**Point defects in crystals that contain oxygen: calculated distance to the site's neighbours, maximum gap near the Fermi level and change in volume per atom**

This table gathers calculated values of distance to the site's neighbours, maximum gap near the Fermi level and change in volume per atom for 15 point defects in crystals that contain oxygen. The calculations used LDA and were run in Quantum ESPRESSO.

| crystal | crystal structure | defect | mean distance to neighbours (Å) | max. gap near the Fermi level (eV) | change in volume (%) |
|---|---|---|---|---|---|
| SbPO5 | C2/c | F-doped, cell of 28 atoms | 1.58 | 1.998 | 3.5 |
| In2Ge2O7 | C2/m | 25% Si | 1.63 | 2.481 | −2.6 |
| Na2SO4 | Fddd | 16.7% V | 1.70 | 4.090 | 2.1 |
| CsZnBP2O8 | P-1 | As-doped, cell of 26 atoms | 1.71 | 4.417 | 2.0 |
| InCuO2 | P6_3/mmc | 6.25% N | 1.76 | 0.545 | 0.3 |
| ZrTi3O8 | Pm | 12.5% F | 1.92 | 3.364 | 0.1 |
| WMoO6 | P4mm | Nb-doped, cell of 32 atoms | 1.96 | 0.437 | 1.0 |
| BaZrO3 | cubic perovskite | 25% Nb | 2.01 | 2.881 | −1.9 |
| HfTi3O8 | P2/m | 6.25% N | 2.02 | 1.716 | 0.7 |
| ZrHf2TiO8 | P-4m2 | N-doped, cell of 24 atoms | 2.03 | 1.570 | 0.6 |
| Li7TaO6 | R3 | 7.14% Ni | 2.09 | 0.865 | 1.1 |
| HfSn3O8 | C2/m | N-doped, cell of 24 atoms | 2.09 | 1.410 | 1.0 |
| ZrO2 | P4_2/nmc | Ti-doped, cell of 24 atoms | 2.17 | 3.566 | −1.4 |
| Ca4P2O | Fmmm | F-doped, +1.5% biaxial strain in the (110) plane, cell of 35 atoms | 2.25 | 1.233 | 0.1 |
| ScIn3O6 | R3 | Ca-doped, cell of 40 atoms | 2.27 | 2.288 | 1.4 |

In this table, the change in volume per atom and the distance to the site's neighbours show no clear relation.